**Tabulated formation energy and mean nearest-neighbour distance of crystals of space group Cm**

Listed below are 13 crystals of space group Cm together with their formation energy and mean nearest-neighbour distance, as calculated with PBEsol using VASP. The mean atomic mass follows from the chemical formula, so it does not depend on the calculations.

| crystal | formation energy (eV/atom) | mean atomic mass (u) | mean nearest-neighbour distance (Å) |
|---|---|---|---|
| YScN2 | −1.9340 | 40 | 2.2867 |
| MgZnCd2O4 | −1.5166 | 47 | 2.0213 |
| ZrTa2Nb3N6 | −1.4229 | 68 | 2.1806 |
| Zr3NbMo2N6 | −1.2147 | 54 | 2.1849 |
| Mo4TeSe7 | −0.5564 | 89 | 2.5395 |
| Ga3InTe2S4 | −0.5372 | 71 | 2.3687 |
| NaLiP2Se4 | −0.4574 | 51 | 2.3662 |
| Ba2SrCdSiGe4 | −0.4493 | 88 | 2.8096 |
| CdPb3Te2Se2 | −0.4156 | 143 | 2.9843 |
| TaAl7CuMo2 | −0.2290 | 57 | 2.6167 |
| BiSb3Te4Se2 | −0.1833 | 124 | 2.9522 |
| Sb4Te5Se | −0.1379 | 120 | 2.9612 |
| In3TlBi2Sb2 | 0.0497 | 151 | 2.8548 |

Crystals with a larger mean nearest-neighbour distance tend to have a higher formation energy as well. The trend does not hold for CdPb3Te2Se2 and In3TlBi2Sb2. Although the mean nearest-neighbour distance of CdPb3Te2Se2 is larger, at 2.9843 Å compared with 2.8548 Å, its formation energy is lower: −0.4156 eV/atom against 0.0497 eV/atom. The mean nearest-neighbour distance ranges from 2.0213 Å for MgZnCd2O4 to 2.9843 Å for CdPb3Te2Se2.